LDA calculations in Quantum ESPRESSO 7.5 gave the density of states near the Fermi level and volume per atom listed here for 9 crystals that contain platinum.

| crystal | structure | DOS within 0.2 eV of the Fermi level (states/eV per atom) | volume per atom (Å³) |
|---|---|---|---|
| BaPt2 | cubic Laves | 0.56 | 20.1 |
| Sc4ZnPt | C2/m | 1.45 | 19.2 |
| LiAl2Pt | Heusler | 0.24 | 13.4 |
| Pt3Ir | P4/mmm | 1.59 | 14.5 |
| NbPtSi | half-Heusler | 1.30 | 17.2 |
| Pt2TeSeS2 | Cm | 0.24 | 19.1 |
| Cu3PtAs2 | P-4m2 | 0.38 | 14.2 |
| GaInPt4 | P-6m2 | 0.29 | 15.4 |
| SrPt2O6 | P-31m | 1.07 | 13.4 |

Sc4ZnPt and Pt2TeSeS2 have nearly the same volume per atom (19.2 Å³ and 19.1 Å³) but clearly different density of states near the Fermi level: 1.45 states/eV per atom against 0.24 states/eV per atom. There is no clear link between volume per atom and density of states near the Fermi level here.